This table holds calculated minimum optical phonon frequency and density for 11 crystals of space group Pmmm that contain platinum. The method is EAM, the program LAMMPS.

| crystal | min. optical phonon at Γ (cm⁻¹) | density (g/cm³) |
|---|---|---|
| NiCu7Ag2Pt2 | 57 | 11.864 |
| FePd2Pt3 | 28 | 16.701 |
| Fe2NiPt | 93 | 12.828 |
| Fe3CoNi5Pt3 | 76 | 12.943 |
| NiPdPt2 | 72 | 16.681 |
| FePdPt2 | 72 | 16.601 |
| FeNiPdPt | 117 | 13.419 |
| Ti4Al7Pt | 60 | 4.740 |
| CoCu2Pt | 81 | 13.301 |
| Fe3Ni7Pt2 | 77 | 11.762 |
| CoNi8Pt3 | 76 | 13.411 |

In this table, minimum optical phonon frequency and density show no clear relation. Of all entries, FePd2Pt3 has the highest density (16.701 g/cm³) and Ti4Al7Pt the lowest (4.740 g/cm³). The 4 crystals that contain palladium have a mean density of 15.851 g/cm³, the others one of 11.550 g/cm³.

The calculations do not settle whether these crystals can be made, and some of them have never existed outside paper.